Maximum atomic spin moment and mean nearest-neighbour distance of sheets that contain manganese

For 6 sheets that contain manganese I give here the maximum atomic spin moment and mean nearest-neighbour distance. The values come from my own calculations with r2SCAN+rVV10, run in the unnamed plane-wave code.

```
crystal               form  max. spin moment of an atom (μB)  mean nearest-neighbour distance (Å)
MnCrAl2Cl4O4  single layer                             3.297                                 2.03
MnCl3             2 layers                             3.601                                 2.28
MnGeTe3       single layer                             4.232                                 2.60
MnSb2F12          2 layers                             4.246                                 1.91
MnPS3         single layer                             4.388                                 2.15
MnNiCl4       single layer                             4.423                                 2.43
```

Between maximum atomic spin moment and mean nearest-neighbour distance there is no evident link in these data. The mean nearest-neighbour distance ranges from 1.91 Å for MnSb2F12 to 2.60 Å for MnGeTe3. A near match in maximum atomic spin moment (4.232 μB for MnGeTe3, 4.246 μB for MnSb2F12) does not bring a match in mean nearest-neighbour distance, which is 2.60 Å and 1.91 Å respectively.